# Fermi velocity and mean nearest-neighbour distance of crystals that contain rhodium from calculation

The table lists 6 crystals that contain rhodium with their Fermi velocity and mean nearest-neighbour distance, calculated with r2SCAN in GPAW.

| crystal | mean Fermi velocity (×10⁵ m/s) | mean nearest-neighbour distance (Å) |
|---|---|---|
| RhTe (rock salt) | 7.04 | 2.73 |
| TaCo2Rh (P4/mmm) | 3.50 | 2.62 |
| Al2RhRu (Heusler) | 8.85 | 2.58 |
| RhGe (CsCl type) | 3.72 | 2.65 |
| Li2AlRh (F-43m) | 8.27 | 2.59 |
| RhGe (zinc blende) | 8.92 | 2.36 |

The mean nearest-neighbour distance and the Fermi velocity tend to move in opposite directions: a larger mean nearest-neighbour distance usually means a lower Fermi velocity. RhTe and TaCo2Rh go against this tendency: RhTe has the larger mean nearest-neighbour distance (2.73 Å against 2.62 Å), yet its Fermi velocity, 7.04 ×10⁵ m/s, is higher than that of TaCo2Rh, 3.50 ×10⁵ m/s. Among these crystals, RhGe (zinc blende) has the smallest mean nearest-neighbour distance, 2.36 Å, while that of RhTe is largest, 2.73 Å.